### Calculated density of states near the Fermi level, mean nearest-neighbour distance and density for elemental crystals

For 17 elemental crystals, PBEsol+SOC calculations in VASP yield the density of states near the Fermi level, mean nearest-neighbour distance and density shown in the table.

| crystal | DOS within 0.2 eV of the Fermi level (states/eV per atom) | mean nearest-neighbour distance (Å) | density (g/cm³) |
|---|---|---|---|
| Hf (bcc) | 1.768 | 3.01 | 14.05 |
| Zr (bcc) | 1.679 | 3.05 | 6.95 |
| Pt (hcp) | 1.587 | 2.74 | 21.38 |
| Ba (bcc) | 1.240 | 4.22 | 3.93 |
| Ir (hcp) | 1.156 | 2.71 | 22.50 |
| Ti (hcp) | 1.071 | 2.84 | 4.76 |
| Zr (hcp) | 1.020 | 3.15 | 6.74 |
| W (fcc) | 0.998 | 2.83 | 19.02 |
| Ir (fcc) | 0.911 | 2.71 | 22.61 |
| Rb (bcc) | 0.890 | 4.82 | 1.65 |
| Ru (hcp) | 0.796 | 2.63 | 12.60 |
| K (bcc) | 0.753 | 4.51 | 0.92 |
| Pb (fcc) | 0.515 | 3.49 | 11.45 |
| Li (fcc) | 0.497 | 3.05 | 0.57 |
| In (I4/mmm) | 0.438 | 3.25 | 7.48 |
| Ag (bcc) | 0.283 | 2.79 | 10.70 |
| Sn (diamond) | 0.072 | 2.84 | 5.62 |

Ir (fcc) has the highest density in the table, at 22.61 g/cm³, and Li the lowest, at 0.57 g/cm³. Crystals with a higher density mostly have a smaller mean nearest-neighbour distance. Pb and Ti go the other way. Pb has the higher density, 11.45 g/cm³ against 4.76 g/cm³, and still its mean nearest-neighbour distance is larger, 3.49 Å against 2.84 Å.